# Calculated formation energy, density, mean nearest-neighbour distance and net spin moment per atom of crystals of two elements

The table below lists the formation energy, density, mean nearest-neighbour distance and net spin moment per atom of 8 crystals of two elements, all calculated with r2SCAN in GPAW.

| crystal | formation energy (eV/atom) | density (g/cm³) | mean nearest-neighbour distance (Å) | net moment per atom (μB) |
|---|---|---|---|---|
| CoF2 (P4_2/mnm) | −2.2058 | 4.631 | 2.0082 | 0.00 |
| Al3Co (P-3m1) | −0.1010 | 4.146 | 2.5336 | 0.21 |
| TiN (WC type) | −1.5836 | 5.231 | 2.1510 | 0.39 |
| CrBr2 (rutile) | −1.1289 | 4.161 | 2.5394 | 1.33 |
| Co7Ni (Pmm2) | −0.0165 | 9.140 | 2.4637 | 1.64 |
| VCl (rock salt) | −0.2915 | 3.747 | 2.6751 | 1.94 |
| Fe2Ni (CdI2 type) | 0.0209 | 8.132 | 2.5083 | 2.13 |
| InFe5 (Cmmm) | 0.0959 | 8.144 | 2.5160 | 2.26 |

Crystals with a higher formation energy tend to have a larger net spin moment per atom as well. Contrary to this tendency, Al3Co has a higher formation energy than CrBr2 (−0.1010 eV/atom against −1.1289 eV/atom), while its net spin moment per atom is smaller (0.21 μB against 1.33 μB).